For this part of the work we calculated the mean nearest-neighbour distance and density of 19 crystals that contain lithium, using PET-OMAD-S as implemented in UPET 0.3.1, and the results are collected in the table below. We list the mean atomic mass only for reference, since it follows from the chemical formula and not from the calculations.

\begin{tabular}{lrrrr}
\hline
crystal & structure & mean nearest-neighbour distance (Å) & density (g/cm³) & mean atomic mass (u) \\
\hline
LiH & rock salt & 1.9831 & 0.85 & 4.0 \\
Ba2LiOsO6 & Fm-3m & 2.1031 & 7.26 & 56.8 \\
LiGaSiSe4 & I-4 & 2.3416 & 4.13 & 60.1 \\
LiPtClO6 & P312 & 1.8083 & 5.83 & 37.1 \\
NaLiH4N2 & Fdd2 & 1.3367 & 1.41 & 7.7 \\
Li2HfMoO6 & R3 & 1.9357 & 6.06 & 38.4 \\
Li2F & CdI2 type & 1.9985 & 1.57 & 11.0 \\
LiMg2Tl & Heusler & 2.9872 & 5.26 & 65.0 \\
Li2NbBiO6 & R-3 & 1.9714 & 6.10 & 41.2 \\
Li2CO3 & C2/m & 1.5449 & 2.28 & 12.3 \\
Na3LiBr4 & Pm-3m & 2.9130 & 3.32 & 49.4 \\
Li3Sb & P6\_3/mmc & 2.6794 & 3.08 & 35.6 \\
Li3Au & Cu3Au type & 2.7888 & 5.90 & 54.4 \\
Li3VO4 & Pmn2\_1 & 1.8023 & 2.69 & 17.0 \\
Li2CdSiTe4 & I-4 & 2.6142 & 4.56 & 83.1 \\
Li2Pt3B & P4\_332 & 2.2883 & 13.16 & 101.7 \\
Li5BrCl4 & Immm & 2.5246 & 2.50 & 25.6 \\
LiMgPt6 & P4/mmm & 2.7121 & 17.23 & 150.2 \\
Li2Pd & R3m & 2.5602 & 4.41 & 40.1 \\
\hline
\end{tabular}

On the whole, crystals with a higher density also tend to have a higher mean atomic mass, although the trend is not without exceptions. This tendency does not hold everywhere. Li2HfMoO6 has a higher density than LiGaSiSe4 (6.06 g/cm³ against 4.13 g/cm³), yet its mean atomic mass of 38.4 u is lower than the 60.1 u of LiGaSiSe4. That LiGaSiSe4 is less dense than Li2HfMoO6 even though its atoms are heavier follows from the volume per atom, 24.15 Å³ for LiGaSiSe4 against 10.53 Å³ for Li2HfMoO6. With density given by mass over volume per atom, the larger volume of LiGaSiSe4 settles the comparison. The mean density of the 3 crystals that contain platinum is 12.07 g/cm³. The crystals that remain have a mean density of 3.84 g/cm³.